I calculated the estimated Vickers hardness, volume per atom and longitudinal speed of sound of 11 crystals that contain indium with PET-OMAD-S in UPET, and the results are in the table below.

\begin{tabular}{lrrrr}
\hline
crystal & structure & estimated Vickers hardness (GPa) & volume per atom (Å³) & longitudinal speed of sound (km/s) \\
\hline
In6SbAs4P & P3m1 & 2.86 & 28.758 & 3.722 \\
In5Sb4As & R3m & 3.12 & 33.309 & 3.533 \\
GaIn3Sb4 & P-43m & 3.22 & 32.989 & 3.532 \\
In3BSb2As2 & Amm2 & 3.33 & 26.808 & 3.785 \\
Ga2InSb3 & Imm2 & 3.41 & 30.438 & 3.661 \\
AlIn2As3 & Imm2 & 4.09 & 26.303 & 4.294 \\
AlIn4As3P2 & C2 & 4.32 & 25.872 & 4.460 \\
Al2GaIn2SbAs4 & Cm & 4.33 & 26.063 & 4.386 \\
Ga2In2AsN3 & R3m & 5.96 & 15.990 & 5.103 \\
GaIn2N3 & P3m1 & 8.94 & 14.138 & 5.746 \\
GaInN2 & I-42d & 10.90 & 13.301 & 6.124 \\
\hline
\end{tabular}

- The lowest longitudinal speed of sound belongs to GaIn3Sb4, at 3.532 km/s. The highest belongs to GaInN2, at 6.124 km/s.
- There is a general tendency for the volume per atom to fall as the longitudinal speed of sound rises, though not in every case.
- This does not hold for In5Sb4As and GaIn3Sb4. Although In5Sb4As has a higher longitudinal speed of sound, 3.533 km/s against 3.532 km/s, its volume per atom of 33.309 Å³ is larger than the 32.989 Å³ of GaIn3Sb4.

Calculations of this kind don't show whether all of these crystals can be made, and some of them exist only on paper.